Notes on transverse speed of sound, isotopically pure lattice thermal conductivity at 300 K and maximum zone-centre phonon frequency without LO shift of crystals that contain arsenic

The table below lists the transverse speed of sound, isotopically pure lattice thermal conductivity at 300 K and maximum zone-centre phonon frequency without LO shift of 17 crystals that contain arsenic, which I calculated with PBEsol in the unnamed plane-wave code.

| crystal | structure | transverse speed of sound (km/s) | lattice thermal conductivity at 300 K, single isotopes (W/(m K)) | max. phonon at Γ, no LO shift (cm⁻¹) |
|---|---|---|---|---|
| Ga5Sb4As | R3m | 2.4 | 18.5 | 246.90 |
| CdSnAsP | I2_12_12_1 | 2.2 | 11.2 | 317.53 |
| ZnGeAs2 | I-42d | 2.7 | 18.0 | 268.35 |
| Ga4B2Sb3As3 | P3m1 | 2.4 | 5.3 | 566.25 |
| Al2In2SbAs3 | Amm2 | 2.4 | 13.5 | 337.96 |
| In2CuAsSe2 | I-4m2 | 2.0 | 7.6 | 218.51 |
| Al2GaIn2As5 | R3m | 2.6 | 15.4 | 363.43 |
| In7Sb3As4 | R3m | 2.0 | 7.6 | 208.41 |
| Al2GaSbAs2 | P3m1 | 2.8 | 23.1 | 364.80 |
| In5As4P | Imm2 | 2.2 | 20.6 | 307.47 |
| Ga5AsP4 | Imm2 | 3.4 | 43.5 | 379.16 |
| AlIn4As5 | R3m | 2.3 | 15.5 | 349.34 |
| Mg2AsN3 | Cmc2_1 | 4.3 | 39.0 | 819.28 |
| AlGa2AsP2 | Imm2 | 3.4 | 36.4 | 426.76 |
| CdPbAs2 | I-42d | 1.7 | 6.5 | 198.58 |
| CdSnAs2 | I-42d | 2.1 | 8.0 | 222.66 |
| In5AsP4 | Imm2 | 2.5 | 33.2 | 330.32 |

On the whole, the transverse speed of sound is higher where the maximum zone-centre phonon frequency without LO shift is higher. One pair that does not fit is AlIn4As5 (maximum zone-centre phonon frequency without LO shift 349.34 cm⁻¹, transverse speed of sound 2.3 km/s) and ZnGeAs2 (maximum zone-centre phonon frequency without LO shift 268.35 cm⁻¹, transverse speed of sound 2.7 km/s). The maximum zone-centre phonon frequency without LO shift of AlIn4As5 is higher, and still its transverse speed of sound is lower. The transverse speed of sound ranges from 1.7 km/s for CdPbAs2 to 4.3 km/s for Mg2AsN3. Taking only the 3 crystals that contain cadmium, I get a mean transverse speed of sound of 2.0 km/s, against 2.7 km/s for all other entries.